The ionisation energy, minimum direct gap, surface energy and mean nearest-neighbour distance given below were computed for 10 films with (11-20) faces at the PBE level, with VASP used for all runs.

| crystal | crystal structure | film | ionisation energy (eV) | minimum direct gap (eV) | surface energy (J/m²) | mean nearest-neighbour distance (Å) |
|---|---|---|---|---|---|---|
| MgAl2N2(11-20) | R-3m | 4.5 Å | 3.82 | 0.28 | 1.8 | 1.8886 |
| HfSiC2(11-20) | R3m | 8.3 Å | 3.77 | 0.83 | 1.5 | 1.9377 |
| MgCdS2(11-20) | R-3m | 15.2 Å | 5.17 | 0.87 | 0.7 | 2.5667 |
| Ga2SbAs(11-20) | P3m1 | 6.3 Å | 5.00 | 0.96 | 0.4 | 2.5244 |
| Mg2Zn2HgTe5(11-20) | R3m | 9.0 Å | 5.41 | 1.55 | 0.2 | 2.7023 |
| NaYbS2(11-20) | R-3m | 5.9 Å | 4.60 | 1.83 | 0.9 | 2.6572 |
| MgZnTe2(11-20) | P3m1 | 13.4 Å | 5.52 | 1.89 | 0.2 | 2.6862 |
| YScO3(11-20) | P3m1 | 5.3 Å | 4.31 | 2.90 | 1.3 | 2.0491 |
| ScGaO3(11-20) | R-3 | 7.8 Å | 6.56 | 3.03 | 1.2 | 1.9465 |
| LaLuO3(11-20) | P3m1 | 7.5 Å | 4.17 | 3.05 | 0.9 | 2.1792 |

Ionisation energy and surface energy run roughly against each other: the crystals with a higher ionisation energy mostly have a lower surface energy. An exception is found for ScGaO3(11-20) and Ga2SbAs(11-20): ScGaO3(11-20) has the higher ionisation energy of the two (6.56 eV against 5.00 eV), yet its surface energy is higher (1.2 J/m² against 0.4 J/m²). The highest ionisation energy in the table is found for ScGaO3(11-20) (6.56 eV), and the lowest ionisation energy for HfSiC2(11-20) (3.77 eV).